Films with (111) faces: density of states near the Fermi level and surface energy

Using PBE as implemented in the unnamed plane-wave code, the density of states near the Fermi level and surface energy of 7 films with (111) faces were calculated. The results are shown below.

```
crystal     crystal structure    film  DOS within 0.2 eV of the Fermi level (states/eV per atom)  surface energy (J/m²)
Ta(111)                   bcc  10.5 Å                                                        1.2                  2.739
TaIr3(111)         Cu3Au type   6.8 Å                                                        0.9                  2.671
Ti3Au(111)         Cu3Au type  11.6 Å                                                        1.7                  1.785
TiH2(111)            fluorite  15.3 Å                                                        0.7                  1.290
LaPd3(111)         Cu3Au type   7.3 Å                                                        0.5                  1.102
LiAl3(111)         Cu3Au type  20.9 Å                                                        0.4                  0.807
Ag(111)                   fcc  12.0 Å                                                        0.3                  0.742
```

Of all entries, Ag(111) has the lowest density of states near the Fermi level at 0.3 states/eV per atom, and Ti3Au(111) the highest at 1.7 states/eV per atom. In general, the surface energy tends to be higher where the density of states near the Fermi level is higher, though not in every case. For Ti3Au(111) (density of states near the Fermi level 1.7 states/eV per atom, surface energy 1.785 J/m²) and Ta(111) (density of states near the Fermi level 1.2 states/eV per atom, surface energy 2.739 J/m²), the tendency fails: the higher density of states near the Fermi level belongs to Ti3Au(111), yet its surface energy is lower.